For 13 crystals of the NiAs type, the lattice parameter c, transverse speed of sound, shear modulus and elastic constant C33 were calculated with PBEsol, using VASP. The table collects the results.

```
crystal,c (Å),transverse speed of sound (km/s),shear modulus (GPa),C33 (GPa)
CdSe,6.580,1.38,13.2,117.46
AuSn,5.539,1.42,23.3,168.67
PtSn,5.441,1.92,47.7,306.61
LaTe,8.026,1.96,25.6,100.33
CoBi,5.248,2.21,60.3,199.62
NiAs,4.952,2.59,53.5,242.28
HfSe,7.389,2.84,92.8,269.63
AlRu,7.902,3.02,70.3,351.25
NbAs,7.005,3.50,99.5,350.96
NbS,6.600,4.03,111.3,374.40
VP,6.254,4.65,114.4,377.07
TiN,5.151,5.31,156.0,653.75
TiO,5.719,5.59,177.4,618.52
```

The highest elastic constant C33 belongs to TiN (653.75 GPa), the lowest elastic constant C33 to LaTe (100.33 GPa). There is a tendency for the elastic constant C33 to be higher in crystals whose shear modulus is higher. CoBi and PtSn go against the tendency. With 60.3 GPa against 47.7 GPa, the shear modulus of CoBi is higher, while its elastic constant C33, 199.62 GPa, is lower than that of PtSn, 306.61 GPa.